Below are the mean nearest-neighbour distance, energy above the bulk, band gap and layer spacing of 7 sheets that contain tungsten. The values are results of r2SCAN+D3(BJ)-ATM calculations carried out with the unnamed plane-wave code.

```
crystal      form  mean nearest-neighbour distance (Å)  energy above the bulk (J/m²)  band gap (eV)  layer spacing (Å)
WMoSe4   5 layers                                 2.53                          0.33           1.15             6.5983
WS2      5 layers                                 2.41                          0.33           1.20             6.2696
W2SeS3   2 layers                                 2.42                          0.34           1.56             6.4951
TaWS4    4 layers                                 2.42                          0.35           0.00             6.1222
WSeS     3 layers                                 2.45                          0.37           1.01             6.4667
VWS4     4 layers                                 2.36                          0.38           0.00             6.0848
WTeS     4 layers                                 2.52                          0.54           0.00             6.7279
```

The layer spacing ranges from 6.0848 Å for VWS4 to 6.7279 Å for WTeS. For most crystals in the table, a larger mean nearest-neighbour distance corresponds to a larger layer spacing. The trend is broken by WMoSe4 and WTeS. With 2.53 Å, WMoSe4 has a larger mean nearest-neighbour distance than WTeS with 2.52 Å, but the layer spacing of WMoSe4 (6.5983 Å) is smaller than that of WTeS (6.7279 Å). Separating the 3 crystals that contain selenium from the others gives mean layer spacings of 6.5200 Å and 6.3011 Å, respectively.